Using UPET 0.3.1 with PET-OMat-S, we computed the mean nearest-neighbour distances of 9 crystals that contain titanium. The table gives the values. We did not compute the mean atomic mass. It was obtained from the chemical formula.

| crystal | mean nearest-neighbour distance (Å) | mean atomic mass (u) |
|---|---|---|
| TiTa (CsCl type) | 2.835 | 114 |
| TiAlMo6 (Pm-3) | 2.562 | 81 |
| TiCu2 (Cmcm) | 2.575 | 58 |
| TiBrCl (Imma) | 2.770 | 54 |
| TiNbAl2 (Pmmm) | 2.821 | 49 |
| HfTiO4 (P2/c) | 1.963 | 48 |
| TiAl3 (Pmmm) | 2.746 | 32 |
| TiMnO3 (R-3) | 1.939 | 30 |
| Ti3SiO8 (P2/m) | 1.881 | 25 |

The largest mean nearest-neighbour distance in the table was found for TiTa, at 2.835 Å. The smallest mean nearest-neighbour distance was that of Ti3SiO8, at 1.881 Å. There was a general trend in the table for the mean atomic mass to be higher when the mean nearest-neighbour distance was larger. The trend did not hold for TiNbAl2 and TiAlMo6: TiNbAl2 had the larger mean nearest-neighbour distance (2.821 Å, against 2.562 Å for TiAlMo6), but its mean atomic mass, 49 u, was lower than that of TiAlMo6, 81 u. Although their mean nearest-neighbour distances were close, 2.835 Å for TiTa and 2.821 Å for TiNbAl2, the mean atomic mass differed clearly: 114 u against 49 u.